Mean nearest-neighbour distance and band gap computed for sheets that contain lead

Below are the mean nearest-neighbour distance and band gap of 8 sheets that contain lead. The calculations used PBEsol as implemented in GPAW.

| crystal | mean nearest-neighbour distance (Å) | band gap (eV) |
|---|---|---|
| GeSnPbTe4 | 2.9316 | 0.00 |
| Ge2PbC3 | 1.9517 | 0.00 |
| HfPbPBr | 2.6366 | 0.00 |
| SnPbTe2 | 2.9328 | 0.77 |
| CdPb5O6 | 2.2392 | 2.31 |
| GeSnPbS4 | 2.5882 | 0.00 |
| Ge3SnPb2Se6 | 2.6173 | 0.92 |
| SiPbCS | 2.0294 | 0.60 |

Averaged over the 4 crystals that contain germanium, the band gap is 0.23 eV. For the rest it is 0.92 eV. Sorting the rows by mean nearest-neighbour distance leaves the band gap without any recognisable pattern.